### Comparing crystals that contain scandium by band gaps

Below are 16 crystals that contain scandium with their band gaps, as calculated in FLEUR with LDA (VWN). The structures used here come from an earlier relaxation with HSE06. The mean atomic mass column is taken from the formula rather than from the calculations. Whether all of these crystals can be made is not something these calculations show, and a few of them exist only on paper.

| crystal | structure | mean atomic mass (u) | band gap (eV) |
|---|---|---|---|
| Ca2ScTaO6 | Fm-3m | 40 | 3.09 |
| BaCaScTaO6 | F-43m | 50 | 3.07 |
| Ba2ScTaO6 | Fm-3m | 60 | 3.05 |
| LuScV2O8 | I-4m2 | 37 | 2.75 |
| ScVO4 | I4_1/amd | 27 | 2.61 |
| ScGa3N4 | P-43m | 39 | 2.36 |
| ScN | zinc blende | 29 | 2.31 |
| CuScO2 | R-3m | 35 | 2.23 |
| Sc3Ga5N8 | I-4m2 | 37 | 2.09 |
| ScAuO2 | P6_3/mmc | 68 | 1.91 |
| Sc3GaN4 | P-43m | 33 | 1.87 |
| Sc2InN3 | C2/c | 41 | 1.26 |
| Sc2GaN3 | C2/c | 34 | 0.84 |
| Sc2InN3 | I4/mmm | 41 | 0.45 |
| Sc4AlInN6 | Cmmm | 34 | 0.34 |
| ScInS2 | R3m | 56 | 0.17 |

Ca2ScTaO6 comes out with the largest band gap, at 3.09 eV, while ScInS2 has the smallest band gap, at 0.17 eV. The band gap and the mean atomic mass show no obvious trend against each other in this set. With a band gap of 3.09 eV for Ca2ScTaO6 and 3.05 eV for Ba2ScTaO6, the two are almost equal there, yet the mean atomic mass is 40 u against 60 u. If we split the table, the 4 crystals that contain indium average 0.56 eV in band gap, and the remaining ones 2.35 eV.